# The density of states near the Fermi level and maximum atomic spin moment of point defects in crystals that contain aluminium

Using optB88-vdW in SIESTA, the density of states near the Fermi level and maximum atomic spin moment were calculated for 7 point defects in crystals that contain aluminium, and these values make up the table below. For the structures, I used geometries that had been relaxed earlier with PBEsol.

```
crystal    crystal structure                      defect  DOS within 0.4 eV of the Fermi level (states/eV per atom)  max. spin moment of an atom (μB)
Al4SbP3                  R3m  Fe-doped, cell of 32 atoms                                                       0.16                               3.1
Al2CoCu               P4/mmm  Cd-doped, cell of 32 atoms                                                       0.45                               0.0
Al4Co3Ir              P4/mmm                    16.7% Mn                                                       0.52                               0.5
Al2CuO4               spinel  Ag-doped, cell of 28 atoms                                                       0.59                               0.5
Ti4Nb3Al9             P4/mmm  Mn-doped, cell of 32 atoms                                                       0.62                               2.6
Al2CoNi                 P2/m  Pd-doped, cell of 32 atoms                                                       0.73                               0.5
AlCo                    R-3m  Ru-doped, cell of 32 atoms                                                       0.96                               0.5
```

The two ends of the range of density of states near the Fermi level are Ru-doped AlCo, with the highest density of states near the Fermi level of 0.96 states/eV per atom, and Fe-doped Al4SbP3, with the lowest density of states near the Fermi level of 0.16 states/eV per atom. Knowing the maximum atomic spin moment of a crystal in this table does not give a clear indication of its density of states near the Fermi level. A mean density of states near the Fermi level of 0.67 states/eV per atom is found for the 4 crystals that contain cobalt, against 0.46 states/eV per atom for all the others.